Computed minimum direct gap and density for a set of crystals that contain nitrogen

Values of minimum direct gap and density are given for 16 crystals that contain nitrogen. They were obtained from r2SCAN calculations run in VASP.

| crystal | structure | minimum direct gap (eV) | density (g/cm³) |
|---|---|---|---|
| GaN | NiAs type | 2.23 | 7.22 |
| RbNbN2 | R-3m | 1.55 | 5.86 |
| HfSi4GeN8 | Pm | 3.44 | 4.82 |
| AuCSN | P6_3mc | 1.40 | 5.03 |
| Sr2H3NO6 | P-62m | 3.68 | 3.57 |
| Al3BN4 | P3m1 | 4.90 | 3.28 |
| MgTiN2 | I-42d | 3.09 | 3.33 |
| Y2AlN3 | Immm | 1.62 | 5.37 |
| Al5BN6 | R3 | 5.13 | 3.32 |
| YScN2 | I4_1/amd | 0.47 | 5.12 |
| AgCNO | R3m | 2.13 | 4.21 |
| BaHfN2O8 | P-3m1 | 3.73 | 4.89 |
| Mg3Zn3Ga4N8 | C2 | 1.50 | 5.19 |
| RbSn2N3O12 | R-3 | 3.32 | 4.63 |
| LaHfNO2 | Pmma | 1.70 | 8.62 |
| Si3Ge3N8 | Cc | 4.09 | 4.32 |

A larger minimum direct gap mostly goes with a lower density in these crystals. Counter to this, GaN combines a larger minimum direct gap than AuCSN (2.23 eV against 1.40 eV) with a higher density (7.22 g/cm³ against 5.03 g/cm³). For the 3 members that contain aluminium, the mean minimum direct gap is 3.88 eV. For all other members it is 2.49 eV.